This table records the elastic constant C44, Grüneisen parameter and mean nearest-neighbour distance obtained for 12 crystals that contain lead. All values were calculated with PBEsol in VASP.

| crystal | structure | C44 (GPa) | Grüneisen parameter at 300 K | mean nearest-neighbour distance (Å) |
|---|---|---|---|---|
| SnPb2Se2S | I4mm | 16 | 2.224 | 2.946 |
| Ca2Pb | antifluorite | 18 | 1.264 | 3.260 |
| PbBrF | P4/nmm | 21 | 2.184 | 2.748 |
| WPbO4 | I4_1/a | 23 | 1.427 | 1.932 |
| CaPb3 | Cu3Au type | 23 | 1.914 | 3.441 |
| LaAgPb2 | P4/nmm | 23 | 2.165 | 3.131 |
| CdPbSe2 | R-3m | 30 | 2.131 | 2.888 |
| CdPb3Se4 | R-3m | 32 | 2.138 | 2.967 |
| PtPb | NiAs type | 40 | 2.208 | 2.786 |
| Pb3Te2S | P-3m1 | 46 | 2.179 | 3.095 |
| Pb3TeSe2 | P-3m1 | 47 | 2.068 | 3.083 |
| SnPbTeSe | R3m | 48 | 2.079 | 3.047 |

At 48 GPa, SnPbTeSe showed the highest elastic constant C44 of the table. SnPb2Se2S showed the lowest elastic constant C44, at 16 GPa. No clear relation between elastic constant C44 and Grüneisen parameter was seen in this table. The 3 crystals that contain tellurium had a mean elastic constant C44 of 47 GPa, the others one of 25 GPa.